This table gathers calculated values of formation energy and Drude plasma energy for 10 crystals that contain aluminium. The calculations used PBEsol and were run in VASP 6.6.1.

| crystal | structure | formation energy (eV/atom) | Drude plasma energy (eV) |
|---|---|---|---|
| Ti2AlRu3 | P-3m1 | -0.772 | 4.1 |
| TiAlNiRh | P4mm | -0.726 | 4.3 |
| AlPtIr | P3m1 | -0.549 | 6.1 |
| Hf2Al3Ni | R-3m | -0.539 | 3.6 |
| Al2Ru | P4/mmm | -0.469 | 6.5 |
| AlRu | WC type | -0.451 | 7.2 |
| Al3Ni | R-3m | -0.238 | 6.4 |
| Al3Ni | Cu3Au type | -0.213 | 7.5 |
| Al2Cu | P4/mmm | -0.030 | 8.0 |
| AlPb3 | Cu3Au type | 0.162 | 8.6 |

The Drude plasma energy and the formation energy broadly rise together: where the Drude plasma energy is higher, the formation energy is mostly higher. An exception appears for TiAlNiRh and Hf2Al3Ni, where TiAlNiRh has the higher Drude plasma energy (4.3 eV against 3.6 eV) but a lower formation energy (-0.726 eV/atom against -0.539 eV/atom). The Drude plasma energy ranges from 3.6 eV for Hf2Al3Ni to 8.6 eV for AlPb3.